Calculated values of mean nearest-neighbour distance and bulk modulus for crystals of 5 elements

We calculated the mean nearest-neighbour distance and bulk modulus of 15 crystals of 5 elements with Stillinger-Weber, running LAMMPS, and the values are set out in the table below.

| crystal | structure | mean nearest-neighbour distance (Å) | bulk modulus (GPa) |
|---|---|---|---|
| Zn7CdTeSe3S4 | Pm | 2.416 | 80.1 |
| Zn4CdTe2Se2S | Cm | 2.477 | 72.6 |
| Zn4Hg4TeSe3S4 | P3m1 | 2.440 | 69.6 |
| Zn2Cd2Hg2Se3S3 | Pm | 2.475 | 66.1 |
| Zn3Cd3Te2Se3S | Cm | 2.506 | 61.9 |
| Zn3Hg3Te2Se3S | P31m | 2.507 | 61.1 |
| Zn2Cd2Te2SeS | Pm | 2.541 | 61.0 |
| ZnCd3TeSeS2 | Pm | 2.520 | 60.7 |
| Zn2Hg2Te2SeS | P3m1 | 2.513 | 57.9 |
| ZnHg3TeSe2S | Pm | 2.539 | 57.2 |
| ZnCd3TeSe2S | Pm | 2.530 | 57.1 |
| Cd4Hg4TeSe4S3 | R3m | 2.582 | 54.5 |
| Cd3HgTeSeS2 | Amm2 | 2.582 | 54.0 |
| ZnCd3Te2SeS | Pm | 2.563 | 52.0 |
| ZnCdHg4Te3Se3 | Cm | 2.637 | 49.9 |

Among the crystals of the table, ZnCdHg4Te3Se3 had the largest mean nearest-neighbour distance, at 2.637 Å, and Zn7CdTeSe3S4 the smallest, at 2.416 Å. The bulk modulus and the mean nearest-neighbour distance largely ran against each other: a higher bulk modulus usually came with a smaller mean nearest-neighbour distance. This did not hold for Zn2Cd2Te2SeS and Zn2Hg2Te2SeS. The bulk modulus of Zn2Cd2Te2SeS was higher (61.0 GPa against 57.9 GPa), while its mean nearest-neighbour distance was larger (2.541 Å against 2.513 Å).